This memo collects calculated net spin moment per atom and density of states near the Fermi level for 7 films that contain boron. The calculations were run with r2SCAN in VASP. The structures used here come from an earlier relaxation with PBEsol.

| crystal | crystal structure | film | net moment per atom (μB) | DOS within 0.2 eV of the Fermi level (states/eV per atom) |
|---|---|---|---|---|
| Fe2MoB4(001) | Immm | 18.8 Å | 0.37 | 0.376 |
| CrB2(11-20) | – | 7 Å, Cr at the surface | 0.39 | 0.455 |
| FeB(001) | Cmcm | 5.9 Å | 0.89 | 0.480 |
| AlFe2B2(100) | Cmmm | 7.2 Å | 0.68 | 0.494 |
| FeNiB2(010) | P2_1/m | 9.0 Å | 0.33 | 0.473 |
| Mn2B(100) | I4/mcm | 7.5 Å | 1.51 | 0.641 |
| FeNiB(110) | Fmmm | 3.6 Å | 0.90 | 0.661 |

The net spin moment per atom and the density of states near the Fermi level mostly move in the same direction. A crystal with a larger net spin moment per atom usually also has a higher density of states near the Fermi level. One exception: Fe2MoB4(001) has a larger net spin moment per atom than FeNiB2(010) (0.37 μB against 0.33 μB), while the density of states near the Fermi level of Fe2MoB4(001) is lower (0.376 states/eV per atom against 0.473 states/eV per atom). Two crystals with nearly equal net spin moment per atom are FeB(001) (0.89 μB) and FeNiB(110) (0.90 μB). Their density of states near the Fermi level still differs clearly: 0.480 states/eV per atom for FeB(001), 0.661 states/eV per atom for FeNiB(110). Of the crystals in the table, Mn2B(100) has the largest net spin moment per atom, at 1.51 μB, and FeNiB2(010) has the smallest, at 0.33 μB.